The surface energy and mean nearest-neighbour distance of films that contain lithium

Using LAMMPS with rigid-ion Morse, the surface energy and mean nearest-neighbour distance were calculated for 11 films that contain lithium, and the results are gathered in the table.

```
crystal         crystal structure    film  surface energy (J/m²)  mean nearest-neighbour distance (Å)
Li2SnO3(100)               Cmc2_1  10.1 Å                    0.7                               1.9156
LiFeO2(001)              I4_1/amd   4.2 Å                    2.2                               2.0028
Li2GeO3(110)               Cmc2_1   4.8 Å                    0.9                               1.7710
Li5AlO4(010)                 Pmmn   9.6 Å                    1.0                               1.8321
Li2TiO3(010)                 C2/c   8.6 Å                    2.1                               1.8963
Li2SiO3(110)               Cmc2_1  14.0 Å                    1.0                               1.6996
CaLi2SiO4(100)              I-42m   5.0 Å                    1.2                               1.7676
LiCuO(110)                 I4/mmm  18.1 Å                    0.3                               1.8951
Li2O(111)            antifluorite  10.5 Å                    0.7                               1.9951
Li2TiCoO4(010)               C2/m   7.4 Å                    1.7                               1.9253
LiAlO2(11-20)                R-3m  14.0 Å                    2.6                               1.8948
```

Within this table, the mean nearest-neighbour distance and the surface energy show no clear relation to each other. The surface energy spans from 0.3 J/m² for LiCuO(110) up to 2.6 J/m² for LiAlO2(11-20). LiFeO2(001) and Li2O(111) have nearly the same mean nearest-neighbour distance (2.0028 Å and 1.9951 Å), yet their surface energy values differ clearly, at 2.2 J/m² and 0.7 J/m².